## Crystals of two elements: band gaps

With PBE0@PBE in GPAW, the band gaps were calculated for 8 crystals of two elements. The table collects the results. For the crystal structures, a prior relaxation with r2SCAN was used. Of the listed quantities, only the mean atomic mass is not a calculated result, since the formula fixes it.

```json
[
  {"crystal": "HgF2 (fluorite)", "mean atomic mass (u)": 79.53, "band gap (eV)": 3.75},
  {"crystal": "Na3Sb (P6_3/mmc)", "mean atomic mass (u)": 47.68, "band gap (eV)": 1.60},
  {"crystal": "Y2O3 (P2_1/m)", "mean atomic mass (u)": 45.16, "band gap (eV)": 5.31},
  {"crystal": "Nb2O5 (I4/mmm)", "mean atomic mass (u)": 37.97, "band gap (eV)": 3.58},
  {"crystal": "SrC2 (I4/mmm)", "mean atomic mass (u)": 37.21, "band gap (eV)": 3.66},
  {"crystal": "CaF2 (Pnma)", "mean atomic mass (u)": 26.02, "band gap (eV)": 10.78},
  {"crystal": "CaF2 (rutile)", "mean atomic mass (u)": 26.02, "band gap (eV)": 9.81},
  {"crystal": "CaO2 (I4/mmm)", "mean atomic mass (u)": 24.03, "band gap (eV)": 6.02}
]
```

The largest band gap in the table belongs to CaF2 (Pnma), at 10.78 eV, and the smallest to Na3Sb, at 1.60 eV. A higher mean atomic mass usually comes with a smaller band gap in this table, with some exceptions. One exception is HgF2: its mean atomic mass is higher than that of Nb2O5 (79.53 u against 37.97 u), yet its band gap is larger, at 3.75 eV against 3.58 eV. A mean band gap of 8.87 eV is found for the 3 crystals that contain calcium, and one of 3.58 eV for all others.